We calculated the formation energy, density and mean nearest-neighbour distance of 10 crystals of space group R3m that contain arsenic using PET-OMAD-S as implemented in UPET. The table below collects the values. Unlike the other columns, the mean atomic mass required no calculation beyond the formula. The calculations left open whether all of these crystals could be made. A few existed only as predictions on paper.

| crystal | mean atomic mass (u) | formation energy (eV/atom) | density (g/cm³) | mean nearest-neighbour distance (Å) |
|---|---|---|---|---|
| In7Sb5As2 | 112 | -0.0931 | 5.660 | 2.746 |
| LiAsSe2 | 60 | -0.5157 | 4.825 | 2.713 |
| Ga2In2Sb3As | 101 | -0.0864 | 5.591 | 2.643 |
| CdSnAs2 | 95 | -0.0358 | 5.605 | 2.602 |
| GaIn3As4 | 89 | -0.2061 | 5.507 | 2.567 |
| Al2Ga3As5 | 64 | -0.3570 | 4.643 | 2.454 |
| Al7As3P4 | 38 | -0.5028 | 2.971 | 2.387 |
| Ga8SbAs2P5 | 62 | -0.3161 | 4.713 | 2.381 |
| AlGa3AsP3 | 50 | -0.4107 | 4.030 | 2.368 |
| B2AsN | 28 | 0.0375 | 4.740 | 1.710 |

Crystals with a larger mean nearest-neighbour distance mostly had a higher mean atomic mass as well. One exception was LiAsSe2 compared with GaIn3As4. Its mean nearest-neighbour distance was larger, at 2.713 Å versus 2.567 Å, but its mean atomic mass, at 60 u, was lower than the 89 u of GaIn3As4. The mean nearest-neighbour distance ranged from 1.710 Å for B2AsN to 2.746 Å for In7Sb5As2.